This table gathers minimum direct gap and density for 15 crystals of two elements. All of them came from PBE+SOC calculations run in VASP 6.6.1.

| crystal | minimum direct gap (eV) | density (g/cm³) |
|---|---|---|
| MgTe (wurtzite) | 2.1 | 3.655 |
| AlSb (zinc blende) | 1.0 | 4.079 |
| Cu2O (Pn-3m) | 0.4 | 5.943 |
| SiGe (Pmm2) | 0.6 | 3.780 |
| ZrO2 (fluorite) | 3.7 | 6.106 |
| MgO (rock salt) | 4.5 | 3.496 |
| SiGe (wurtzite) | 0.3 | 3.783 |
| MgTe (rock salt) | 1.8 | 4.728 |
| AlAs (zinc blende) | 1.7 | 3.592 |
| SiGe (Amm2) | 0.4 | 3.781 |
| GeTe (rock salt) | 0.2 | 6.101 |
| HfO2 (fluorite) | 3.8 | 10.708 |
| SnC (zinc blende) | 0.6 | 6.553 |
| OsSi (P2_13) | 0.3 | 13.180 |
| BAs (zinc blende) | 3.0 | 5.096 |

Among these crystals, OsSi had the highest density, at 13.180 g/cm³, and MgO the lowest, at 3.496 g/cm³. There was no obvious pattern connecting the minimum direct gap to the density in this set.